### Table of Fermi velocity, density of states near the Fermi level and volume per atom for crystals that contain palladium

The table lists the Fermi velocity, density of states near the Fermi level and volume per atom of 7 crystals that contain palladium, calculated with LDA in Quantum ESPRESSO 7.5.

```
crystal,mean Fermi velocity (×10⁵ m/s),DOS within 0.2 eV of the Fermi level (states/eV per atom),volume per atom (Å³)
InAuPd2 (Heusler),9.228,0.4,15.8
MgPdSb (half-Heusler),8.345,0.4,19.9
TaPd (P4/nmm),4.527,0.6,15.7
ScGaPd2 (Heusler),6.260,0.5,15.1
MnNiPdPt (Pmmm),2.966,1.0,12.8
NiPd (WC type),2.098,1.9,12.4
ScAlPd2 (Heusler),6.356,0.5,15.2
```

As a rule, where the density of states near the Fermi level is higher, the volume per atom is smaller. One exception is TaPd. Its density of states near the Fermi level is higher than that of ScGaPd2, 0.6 states/eV per atom against 0.5 states/eV per atom, but its volume per atom is larger, 15.7 Å³ against 15.1 Å³. The volume per atom is largest for MgPdSb and smallest for NiPd, at 19.9 Å³ and 12.4 Å³. LDA tends to underestimate volumes slightly and hence overestimate densities.